### Volume per atom, shear modulus and effective electron mass of crystals that contain nitrogen: calculated values

The table below lists the volume per atom, shear modulus and effective electron mass of 8 crystals that contain nitrogen, as they were calculated with rVV10 in the unnamed code.

```
crystal,volume per atom (Å³),shear modulus (GPa),electron mass (mₑ)
AlGa2B2N5 (Imm2),9.1,142.6,0.5
ZnCN2 (R-3m),11.0,31.5,0.6
AsPN2F4 (Cm),14.4,7.2,0.9
HgH4C3NCl2 (P-1),13.8,5.7,1.5
Cu2C2SN2O (Pm),16.1,5.2,0.9
CuC2N3 (Cmcm),13.4,5.2,0.4
HgH4C3Br2N (P-1),15.3,4.9,1.1
HgH4C3I2N (P-1),17.6,4.8,0.8
```

The highest shear modulus in the table was that of AlGa2B2N5, 142.6 GPa, and the lowest was that of HgH4C3I2N, 4.8 GPa. As a tendency, the volume per atom decreased across the table as the shear modulus increased. This did not hold for AsPN2F4 and CuC2N3. The shear modulus of AsPN2F4 was higher (7.2 GPa against 5.2 GPa), while its volume per atom was larger (14.4 Å³ against 13.4 Å³).